This table holds calculated density and formation energy for 7 crystals of two elements. The calculations used r2SCAN+rVV10 and were run in VASP 6.6.1. The mean atomic mass in the table is not a result of the calculations. It follows from the formula of each crystal.

```
crystal	structure	density (g/cm³)	mean atomic mass (u)	formation energy (eV/atom)
SnS2	CdI2 type	4.394	60.9	-0.5980
Ge3Sn	P-3m1	5.452	84.1	0.0584
Ge11Sn5	Pm	5.476	87.0	0.0809
Ge2Te	Cmcm	5.438	91.0	0.0045
CdSe	Cmcm	6.419	95.7	-0.5339
GeTe	rock salt	6.304	100.1	-0.0215
AlIr7	Fm-3m	20.191	171.6	-0.2449
```

At the top of the density range is AlIr7 with 20.191 g/cm³, and at the bottom is SnS2 with 4.394 g/cm³. Where the density is higher, the mean atomic mass is mostly higher too. Ge3Sn does not follow this: its density is higher than that of Ge2Te (5.452 g/cm³ against 5.438 g/cm³), yet its mean atomic mass is lower (84.1 u against 91.0 u). Crystals that contain germanium (4 of them) average 5.668 g/cm³ in density, while the others average 10.335 g/cm³.